For this part of the report, 12 nitrogen interstitials were calculated with PET-OMat-S+D3(BJ) in UPET, and their maximum shift of a host atom and defect formation energy are given in the table.

\begin{tabular}{lrrrr}
\hline
crystal & crystal structure & defect & max. shift of a host atom (Å) & defect formation energy (eV) \\
\hline
Al3InN4 & P-43m & N interstitial, cell of 33 atoms & 0.699 & 3.66 \\
AlGaPN & Pmn2\_1 & N interstitial, cell of 33 atoms & 0.691 & 0.62 \\
AlN & wurtzite & N interstitial, cell of 37 atoms & 0.677 & 4.59 \\
YSc2InN4 & Pmmm & N interstitial, cell of 33 atoms & 0.658 & 2.15 \\
YScIn2N4 & Pmmm & N interstitial, cell of 33 atoms & 0.656 & 2.20 \\
GaN & wurtzite & N interstitial, cell of 37 atoms & 0.650 & 5.55 \\
Ga2AsN & P-4m2 & N interstitial, cell of 33 atoms & 0.635 & 0.72 \\
Y3ScIn2N6 & Pmmm & N interstitial, cell of 25 atoms & 0.630 & 1.39 \\
Ba2ZnAsN & P2\_1/m & N interstitial, cell of 31 atoms & 0.630 & 0.61 \\
SiGe5N8 & I-4 & N interstitial, cell of 29 atoms & 0.598 & 3.79 \\
Si3Ge3N8 & Imm2 & N interstitial, cell of 29 atoms & 0.521 & 4.45 \\
ScAl2In3N6 & Cm & N interstitial, cell of 37 atoms & 0.512 & 2.57 \\
\hline
\end{tabular}

The N interstitial in Al3InN4 had the largest maximum shift of a host atom of all the crystals, 0.699 Å, whereas the maximum shift of a host atom of the N interstitial in ScAl2In3N6 was the smallest, 0.512 Å. Sorting the crystals by maximum shift of a host atom did not bring them into any recognisable order of defect formation energy. Although the maximum shift of a host atom of the N interstitial in YScIn2N4 (0.656 Å) was very close to that of the N interstitial in GaN (0.650 Å), the defect formation energy was clearly different: 2.20 eV for the N interstitial in YScIn2N4 and 5.55 eV for the N interstitial in GaN.